# The change in volume per atom and distance to the site's neighbours of point defects in crystals that contain nitrogen

The following table gathers calculated change in volume per atom and distance to the site's neighbours for 7 point defects in crystals that contain nitrogen. The calculations were performed in Quantum ESPRESSO at the PBEsol level.

| crystal | crystal structure | defect | change in volume (%) | mean distance to neighbours (Å) |
|---|---|---|---|---|
| WMoN2 | P6_3/mmc | 25% O | 13.29 | 2.3986 |
| B7PN6 | I-4m2 | 7.14% Ge | 5.92 | 1.8075 |
| AlIn3N4 | P-43m | Pb-doped, cell of 32 atoms | 3.67 | 2.2238 |
| HfWN2 | P-6m2 | Cl-doped, cell of 36 atoms | 2.96 | 2.4922 |
| Nb2PN | P6_3/mmc | 25% Se | 2.33 | 2.7427 |
| InAlN2 | P3m1 | 25% C | 1.83 | 2.1271 |
| Hf4N3 | R3m | Nb-doped, cell of 28 atoms | -0.75 | 2.1966 |

No crystal in the table exceeds WMoN2 with 25% O in change in volume per atom (13.29 %), and none falls below Nb-doped Hf4N3 (-0.75 %). No evident connection between the change in volume per atom and the distance to the site's neighbours emerges from these values.